Shear modulus and Debye temperature across crystals that contain aluminium

This covers 12 crystals that contain aluminium. The shear modulus and Debye temperature in the table were all obtained from PBE calculations in the unnamed plane-wave code.

| crystal | structure | shear modulus (GPa) | elastic Debye temperature (K) |
|---|---|---|---|
| ScAlIn2O6 | R3 | 72.9 | 527.2 |
| Al2Ga2AsP3 | Fmm2 | 46.6 | 434.4 |
| Al2In4SbAs3P2 | P1 | 29.2 | 275.1 |
| Al6SbAs3P2 | Cm | 38.4 | 390.9 |
| ZnAlGaSe4 | I-4 | 23.8 | 258.3 |
| AlGaIn2N4 | Pm | 75.9 | 500.2 |
| YScAl2O6 | P-3m1 | 90.8 | 690.2 |
| TiAlRu2 | Heusler | 93.5 | 466.6 |
| Al3CuPt | P3m1 | 69.8 | 412.4 |
| LuAl3 | Cu3Au type | 63.6 | 412.4 |
| GaAlN2 | Pmn2_1 | 111.8 | 726.2 |
| Ti2AlN3 | C2/m | 183.0 | 956.5 |

The highest Debye temperature here belongs to Ti2AlN3, at 956.5 K. The lowest Debye temperature belongs to ZnAlGaSe4, at 258.3 K. As a rule, a higher Debye temperature goes along with a higher shear modulus in this table, though it doesn't hold for every pair. ScAlIn2O6 doesn't fit that tendency. Its Debye temperature is higher than that of TiAlRu2 (527.2 K against 466.6 K), yet its shear modulus is lower (72.9 GPa against 93.5 GPa). Averaged over the 3 crystals that contain nitrogen, the Debye temperature is 727.6 K, compared with 429.7 K for the others.